The table covers 18 crystals that contain arsenic. Their mean nearest-neighbour distance and density were obtained from calculations with PET-MAD-S 1.6 in UPET 0.3.1. The mean atomic mass is not a result of the calculations. It follows from the formula.

| crystal | mean nearest-neighbour distance (Å) | density (g/cm³) | mean atomic mass (u) |
|---|---|---|---|
| Li3As (Fm-3m) | 2.6495 | 2.8 | 24 |
| Al2In2AsP3 (Pmm2) | 2.4374 | 4.0 | 56 |
| Al3InAs4 (Amm2) | 2.4766 | 4.2 | 62 |
| Al3Ga3Sb2As2P2 (Pc) | 2.4367 | 4.3 | 62 |
| Ga4AsP3 (P-4m2) | 2.3763 | 4.4 | 56 |
| Cu2AgAsS4 (I-4) | 2.2967 | 4.6 | 55 |
| Ga2InAs2P (I-4m2) | 2.4579 | 5.1 | 73 |
| AlGa3As2N2 (P3m1) | 2.0742 | 5.2 | 52 |
| Ag6AsPS6 (R3) | 2.3194 | 5.2 | 68 |
| Ga2InAs3 (Pm) | 2.4855 | 5.4 | 80 |
| Ga3SbAs2 (Imm2) | 2.4875 | 5.4 | 80 |
| Ga2SbAs (F-43m) | 2.5207 | 5.4 | 84 |
| Zn3Sn2PbAs3P3 (Pmm2) | 2.4545 | 5.4 | 80 |
| Ga3Sb2As (Imm2) | 2.5300 | 5.5 | 88 |
| SrCuAs (P6_3/mmc) | 2.7205 | 5.6 | 75 |
| CdGeAsN (P3m1) | 2.0835 | 5.8 | 68 |
| AlBBiAs (R3m) | 2.2546 | 6.1 | 80 |
| Ag4SbAs (P4mm) | 2.7638 | 8.8 | 105 |

Of all entries, the density is highest for Ag4SbAs, at 8.8 g/cm³, and lowest for Li3As, at 2.8 g/cm³. Where the density is higher, the mean atomic mass is usually higher too. Compare AlGa3As2N2 and Al3InAs4: density 5.2 g/cm³ and 4.2 g/cm³, mean atomic mass 52 u and 62 u. Despite the higher density, AlGa3As2N2 has the lower mean atomic mass. Al3InAs4 is less dense than AlGa3As2N2 although its atoms are heavier, since each atom occupies more volume, 24.21 Å³ against 16.59 Å³. Of the entries, 3 contain silver. Their mean density is 6.2 g/cm³, compared with 5.0 g/cm³ for the remainder.